### Computed band gaps for crystals of three elements

The following table contains the band gaps of 11 crystals of three elements. These values were obtained by calculation with PBE0@PBE, run in GPAW. Before these calculations, the structures had been relaxed using PBEsol. The mean atomic mass given in the table was not a result of the calculations but followed from the chemical formula.

```json
[
  {"crystal": "NaMgF3 (cubic perovskite)", "mean atomic mass (u)": 21, "band gap (eV)": 9.054},
  {"crystal": "Al2Ge2O7 (C2/c)", "mean atomic mass (u)": 28, "band gap (eV)": 6.263},
  {"crystal": "TaAlO4 (I4_1md)", "mean atomic mass (u)": 45, "band gap (eV)": 5.318},
  {"crystal": "YTaO4 (P-4m2)", "mean atomic mass (u)": 56, "band gap (eV)": 5.059},
  {"crystal": "PtPbF6 (R-3m)", "mean atomic mass (u)": 65, "band gap (eV)": 4.489},
  {"crystal": "TaAlO4 (Cmmm)", "mean atomic mass (u)": 45, "band gap (eV)": 4.486},
  {"crystal": "Cs6Cl4O (R-3c)", "mean atomic mass (u)": 87, "band gap (eV)": 4.462},
  {"crystal": "SiSeS (P1)", "mean atomic mass (u)": 46, "band gap (eV)": 4.245},
  {"crystal": "RbLiSe (P4/nmm)", "mean atomic mass (u)": 57, "band gap (eV)": 4.098},
  {"crystal": "MgGeO2 (R-3m)", "mean atomic mass (u)": 32, "band gap (eV)": 2.539},
  {"crystal": "Si5SnC6 (Pm)", "mean atomic mass (u)": 28, "band gap (eV)": 2.420}
]
```

No crystal in the table exceeded NaMgF3 in band gap (9.054 eV), and none fell below Si5SnC6 (2.420 eV). Across these crystals, the band gap varied without any evident pattern with respect to the mean atomic mass.